Here are 12 sheets that contain chlorine with their layer spacing and band gap. The values come from PBE+D3(BJ) calculations run in Quantum ESPRESSO 7.5.

```
crystal                                     form  layer spacing (Å)  band gap (eV)
Al2Cu2Bi2S3Cl8                          2 layers              11.63           1.27
In2BrClO2                               2 layers               8.42           2.11
Cd2PCl                                  3 layers               6.88           0.00
Mg2BrCl3                                2 layers               6.06           5.45
LiBiCl4                                 2 layers               5.93           2.89
CdCl2           turned 180°, Cl over a deeper Cl               5.88           3.72
MgZnCl4                                 4 layers               5.86           4.45
Ag4I2BrCl                               2 layers               5.82           1.35
InAgCl4                                 2 layers               5.79           1.91
CuCl2                                   4 layers               5.74           0.00
InSb2S4Cl                               2 layers               5.59           1.58
ZnCl2                                   3 layers               5.44           3.97
```

The largest layer spacing here belongs to Al2Cu2Bi2S3Cl8, at 11.63 Å. The smallest layer spacing belongs to ZnCl2, at 5.44 Å. There's no clear trend linking the band gap to the layer spacing among these crystals.